Calculations with PBE in Quantum ESPRESSO 7.5 give the surface energy, density of states near the Fermi level and mean nearest-neighbour distance of the 12 films with (100) faces listed in the table below.

```
crystal        crystal structure    film  surface energy (J/m²)  DOS within 0.2 eV of the Fermi level (states/eV per atom)  mean nearest-neighbour distance (Å)
Cs2ZrAsP(100)               Immm   5.2 Å                   0.18                                                      0.923                                 2.89
Sn(100)                 I4_1/amd  11.9 Å                   0.38                                                      0.505                                 3.01
CaNi2As2(100)             I4/mmm   4.1 Å                   0.76                                                      0.554                                 2.40
Ti2NbN3(100)                C2/m  19.4 Å                   1.18                                                      0.443                                 2.10
Ti3NbN4(100)              I4/mmm  10.7 Å                   1.18                                                      0.438                                 2.09
Ti4O5(100)                  I4/m   6.6 Å                   1.25                                                      0.399                                 1.98
ZrTe(100)                   Pnma  11.1 Å                   1.26                                                      0.817                                 2.92
Nb2CN(100)                  C2/m  13.4 Å                   1.33                                                      0.381                                 2.16
LaPd2Si2(100)             I4/mmm   6.5 Å                   1.34                                                      0.912                                 2.58
TiMoSi2(100)              Pmn2_1   5.9 Å                   1.89                                                      0.776                                 2.46
WMo4(100)                   C2/m  19.4 Å                   2.95                                                      0.699                                 2.67
W3Mo2(100)                  C2/m  19.5 Å                   3.43                                                      0.687                                 2.68
```

On the whole, the mean nearest-neighbour distance is larger where the density of states near the Fermi level is higher. This is a tendency, not a strict law. One departure from the rule is found in LaPd2Si2(100), whose density of states near the Fermi level of 0.912 states/eV per atom is higher than the 0.505 states/eV per atom of Sn(100), while its mean nearest-neighbour distance of 2.58 Å is smaller than the 3.01 Å of Sn(100). Of all the crystals in the table, Cs2ZrAsP(100) has the highest density of states near the Fermi level, 0.923 states/eV per atom, and Nb2CN(100) the lowest, 0.381 states/eV per atom.